Calculations with PBE+D3(BJ) in Quantum ESPRESSO supplied the band gap and effective electron mass for the 11 crystals of space group P3m1 listed here. The geometries were not optimised in these calculations but taken from an earlier relaxation with PBEsol. Mean atomic masses follow from the chemical formulas and are therefore not computed quantities.

```
crystal     band gap (eV)  mean atomic mass (u)  electron mass (mₑ)
SiC5                 1.16                 14.69               0.427
Al2GaP3              1.57                 36.10               0.345
MgZnCdO3             1.14                 41.68               0.208
Al2InP3              1.30                 43.62               0.352
Al3As2P              1.37                 43.63               0.326
Zn8Se3S5             1.58                 57.52               0.150
Zn3CdSeS3            1.40                 60.46               0.147
MgHgS2               0.79                 72.25               0.118
MgCd3Se2S2           0.95                 72.95               0.119
MgHgSe2              0.30                 95.71               0.047
ZnCdTe2              0.88                108.25               0.079
```

The largest effective electron mass in the table belongs to SiC5 (0.427 mₑ), the smallest to MgHgSe2 (0.047 mₑ). The table points to an inverse tendency: the effective electron mass mostly declines as the mean atomic mass grows. The trend fails for Al2InP3 against Al2GaP3: Al2InP3 leads in mean atomic mass (43.62 u against 36.10 u), but its effective electron mass is larger (0.352 mₑ against 0.345 mₑ). A mean effective electron mass of 0.341 mₑ is found for the 3 entries that contain phosphorus, compared with 0.162 mₑ for the rest.